The table covers 16 crystals of space group P4/mmm. Their c-axis Drude plasma energy, bulk modulus, basal-plane product of resistivity and mean free path and elastic constant C44 were obtained from calculations with PBEsol in VASP 6.6.1.

```
crystal   c-axis Drude plasma energy (eV)  bulk modulus (GPa)  basal-plane product of resistivity and mean free path (×10⁻¹⁶ Ω m²)  C44 (GPa)
NiPt2Ru                              6.78              288.33                                                                4.518        150
NbIrRu2                              7.49              315.54                                                                5.747        229
TiMo3                                7.02              231.29                                                                6.202         77
TiTaCN                               7.50              320.80                                                                7.173        171
Nb2CuRu                              3.65              209.85                                                                7.984         75
Ta2WMo3                              7.04              265.26                                                                8.060        100
NbAlRh2                              6.58              231.64                                                                8.231        134
LiBi                                 6.00               39.30                                                                8.285          9
InAg2Au                              7.87              115.08                                                                8.754         36
Ta3GaRu2                             2.78              208.25                                                                9.612         70
Al3Ni2Rh                             5.77              184.74                                                               10.052        127
AlRu2Mo                              5.46              266.45                                                               11.831        127
HfNbGe2                              4.79              139.89                                                               14.035         25
HgPd                                 7.91              146.82                                                               14.940         63
TaWGe4                               2.76              178.53                                                               15.249        171
InNi2Au                              4.22              169.89                                                               25.676         98
```

A higher elastic constant C44 mostly goes with a higher bulk modulus. TaWGe4 and Ta2WMo3 do not follow this: TaWGe4 has the higher elastic constant C44 (171 GPa against 100 GPa), but its bulk modulus is lower (178.53 GPa against 265.26 GPa). In the table, LiBi has the lowest elastic constant C44, 9 GPa, and NbIrRu2 the highest, 229 GPa.